## Table of work function, mean nearest-neighbour distance and surface energy for films with (010) faces that contain silicon

Quantum ESPRESSO was used with PBEsol to calculate the work function, mean nearest-neighbour distance and surface energy of the 12 films with (010) faces that contain silicon tabulated below.

| crystal | crystal structure | film | work function (eV) | mean nearest-neighbour distance (Å) | surface energy (J/m²) |
|---|---|---|---|---|---|
| SiC(010) | Cm | 7.2 Å | 4.779 | 1.717 | 1.134 |
| NiSi(010) | Pmmn | 4.9 Å | 4.718 | 2.296 | 1.962 |
| CoNiSi(010) | Pnma | 3.6 Å | 4.709 | 2.301 | 2.479 |
| HfTiSi4(010) | Amm2 | 7.2 Å | 4.555 | 2.486 | 2.161 |
| HfPdSi(010) | Pnma | 7.7 Å | 4.426 | 2.522 | 2.528 |
| ScVSi2Ge2(010) | Amm2 | 5.4 Å | 4.343 | 2.534 | 1.725 |
| HfTiSi2(010) | P2_1/m | 3.7 Å | 4.225 | 2.523 | 2.146 |
| ZrTiSi4(010) | P-1 | 5.0 Å | 4.222 | 2.468 | 1.760 |
| TiSi(010) | Cmmm | 8.2 Å | 3.655 | 2.622 | 1.401 |
| HfTaSi(010) | Ima2 | 12.6 Å | 3.522 | 2.615 | 3.204 |
| Ti2SiGe(010) | P-6m2 | 7.0 Å | 3.475 | 2.440 | 1.713 |
| ZrSi(010) | Cmcm | 14.8 Å | 3.263 | 2.623 | 2.249 |

In most cases, the entries with a larger mean nearest-neighbour distance are those with a smaller work function. The trend does not hold for ScVSi2Ge2(010) and Ti2SiGe(010). Although ScVSi2Ge2(010) has the larger mean nearest-neighbour distance of the two (2.534 Å versus 2.440 Å), its work function of 4.343 eV is larger than that of Ti2SiGe(010) (3.475 eV).